### Results for point defects in crystals that contain magnesium: maximum shift of a host atom, gap between filled and empty levels and defect formation energy

The table lists the maximum shift of a host atom, gap between filled and empty levels and defect formation energy of 13 point defects in crystals that contain magnesium, calculated with PBEsol in the unnamed plane-wave code.

| crystal | crystal structure | defect | max. shift of a host atom (Å) | gap between filled and empty levels (eV) | defect formation energy (eV) |
|---|---|---|---|---|---|
| Ba3MgTaNbO9 | P3m1 | Ba interstitial, cell of 31 atoms | 1.587 | 0.0 | 7.64 |
| MgZn7O8 | P3m1 | H interstitial, cell of 49 atoms | 0.860 | 0.0 | 1.11 |
| MgO | rock salt | O interstitial, cell of 55 atoms | 0.695 | 4.0 | 8.11 |
| MgTa2O6 | Pmn2_1 | Ta vacancy, cell of 35 atoms | 0.689 | 0.2 | 17.93 |
| MgZr2PbS6 | Pmm2 | Pb interstitial, cell of 31 atoms | 0.483 | 0.4 | 0.22 |
| MgZnTe2 | R3m | Te-on-Zn antisite (site 2 of 2), cell of 32 atoms | 0.385 | 0.4 | 2.33 |
| Mg2SnS3 | Immm | S vacancy (site 1 of 2), cell of 29 atoms | 0.384 | 0.5 | 2.92 |
| Mg2ZnCdO4 | P3m1 | Mg vacancy (site 2 of 2), cell of 31 atoms | 0.264 | 0.0 | 8.51 |
| CaMgZn4As4 | P2/m | As-on-Zn antisite (4-fold site), cell of 30 atoms | 0.254 | 0.0 | 1.96 |
| MgZnO2 | P3m1 | O vacancy (next to 1 Mg and 3 Zn), cell of 35 atoms | 0.225 | 2.0 | 4.31 |
| Mg5ZnO6 | Cm | Mg vacancy (site 5 of 5), cell of 35 atoms | 0.199 | 0.0 | 8.15 |
| MgCdSeS | Pmm2 | Mg-on-Cd antisite, cell of 32 atoms | 0.067 | 1.7 | −1.42 |
| MgZn3F8 | Immm | F vacancy (site 2 of 3), cell of 35 atoms | 0.054 | 0.0 | 5.35 |

For maximum shift of a host atom, the extremes were the Ba interstitial in Ba3MgTaNbO9 at 1.587 Å and the F vacancy in MgZn3F8 at 0.054 Å. We saw no clear link between the defect formation energy and the maximum shift of a host atom of these crystals. Averaged over the 7 crystals that contain oxygen, the maximum shift of a host atom was 0.646 Å, compared with 0.271 Å for the others.